Effective electron mass and density of crystals of three elements

We collect here the effective electron mass and density of 10 crystals of three elements. PBE calculations in VASP provide every value.

```
crystal                    electron mass (mₑ)  density (g/cm³)
K3NaTe2 (P-4m2)                         0.281              2.5
Ca3ZnO4 (P-43m)                         0.376              3.1
ScAl2N3 (I-4m2)                         0.475              3.3
NaLi3Br4 (Pm-3m)                        0.344              3.3
AlGa3S6 (Cm)                            0.179              3.6
Al2SbAs (Pca2_1)                        0.170              3.9
Sc2Ge2O7 (C2/c)                         0.590              4.1
Ga5AsP4 (I-4m2)                         0.084              4.2
SnPbO3 (cubic perovskite)               0.226              8.8
LuTaO4 (I4_1md)                         1.054              8.8
```

A mean density of 6.2 g/cm³ characterizes the 4 crystals that contain oxygen, while the remaining crystals average 3.5 g/cm³. Across the table, the effective electron mass and the density appear unrelated.